Calculated density of states near the Fermi level and net spin moment per atom of crystals that contain cobalt

For 8 crystals that contain cobalt, we collect here the density of states near the Fermi level and net spin moment per atom as obtained from MVS calculations carried out in VASP 6.6.1. All calculations start from crystal structures that were first relaxed with PBEsol.

| crystal | structure | DOS within 0.2 eV of the Fermi level (states/eV per atom) | net moment per atom (μB) |
|---|---|---|---|
| CoNi7 | Fm-3m | 1.395 | 0.9 |
| AlCoCuRu | P4mm | 0.846 | 0.6 |
| Co5Cu3 | R-3m | 0.919 | 1.2 |
| Mn2CdCo | F-43m | 0.965 | 2.2 |
| MgMn2Co | F-43m | 0.953 | 2.1 |
| MnCo | CsCl type | 1.131 | 2.5 |
| CrCo2Ge | Heusler | 0.677 | 1.0 |
| Co2AuSn | P4/mmm | 1.165 | 0.6 |

Within this table, the net spin moment per atom and the density of states near the Fermi level show no clear relation to each other. The mean net spin moment per atom is 2.3 μB among the 3 crystals that contain manganese and 0.9 μB among the remaining ones.